The table below lists the lattice parameter a and Fermi velocity of 17 crystals of space group F-43m, all calculated with PBEsol in GPAW.

| crystal | a (Å) | mean Fermi velocity (×10⁵ m/s) |
|---|---|---|
| CoNi2Mo | 5.6917 | 1.88 |
| CoNi2W | 5.7002 | 2.00 |
| AlCoNiRu | 5.7546 | 1.89 |
| MgMn2Co | 5.9273 | 1.43 |
| CrFeCoAg | 5.9526 | 1.37 |
| Mn2CuPt | 5.9579 | 2.29 |
| Mn2CdCo | 5.9935 | 1.53 |
| Li2GaPt | 6.0162 | 8.67 |
| MnNiAuGe | 6.1065 | 4.81 |
| InCu2Ag | 6.2363 | 12.84 |
| MnAgPtGe | 6.2581 | 5.67 |
| CuAgPdSn | 6.3365 | 10.37 |
| ZnPt2Sn | 6.3838 | 6.85 |
| GaAgAu2 | 6.4604 | 9.12 |
| Li2TlCd | 6.7258 | 11.00 |
| Na2AuSn | 6.9474 | 7.56 |
| MgCdAgSn | 6.9487 | 10.53 |

There is a general tendency for the lattice parameter a to be larger when the Fermi velocity is higher, but it is a tendency, not a strict rule. Compare InCu2Ag with Na2AuSn. Although InCu2Ag has the higher Fermi velocity, 12.84 ×10⁵ m/s against 7.56 ×10⁵ m/s, its lattice parameter a of 6.2363 Å is smaller than that of Na2AuSn, 6.9474 Å. Likewise, CoNi2Mo does not follow the pattern when compared with CrFeCoAg. Its Fermi velocity is higher, at 1.88 ×10⁵ m/s against 1.37 ×10⁵ m/s, while its lattice parameter a, at 5.6917 Å, is smaller than that of CrFeCoAg, which is 5.9526 Å. If you sort by Fermi velocity, InCu2Ag comes out on top with 12.84 ×10⁵ m/s and CrFeCoAg at the bottom with 1.37 ×10⁵ m/s.